## Computed density and volume per atom for crystals that contain aluminium

We calculated the density and volume per atom of 8 crystals that contain aluminium with SevenNet-0+D3(BJ) in SevenNet 0.13.0, and the results are listed below.

| crystal | structure | density (g/cm³) | volume per atom (Å³) |
|---|---|---|---|
| AlHO2 | Cmc2_1 | 3.1 | 7.926 |
| AlBiO3 | I4/mcm | 8.8 | 10.716 |
| ZnAl2S4 | spinel | 3.3 | 17.700 |
| Sc6AlN7 | Immm | 4.4 | 10.757 |
| Al4SnPbO8 | Pm | 4.7 | 14.224 |
| YAl2N3 | Cmc2_1 | 4.1 | 12.348 |
| Ga3AlN4 | Cm | 5.4 | 11.213 |
| Y2AlIn2N5 | R-3m | 6.7 | 12.450 |

No crystal here goes above the density of AlBiO3, which is 8.8 g/cm³, or below that of AlHO2, which is 3.1 g/cm³. Knowing the volume per atom of a crystal here tells you little about its density. It helps to remember that density is simply the mean atomic mass divided by the volume per atom. For masses in u and volumes in Å³, the conversion to g/cm³ is a multiplication by 1.6605. With volume per atom values of 10.716 Å³ and 10.757 Å³, AlBiO3 and Sc6AlN7 are hard to tell apart, but their density of 8.8 g/cm³ and 4.4 g/cm³ sets them clearly apart.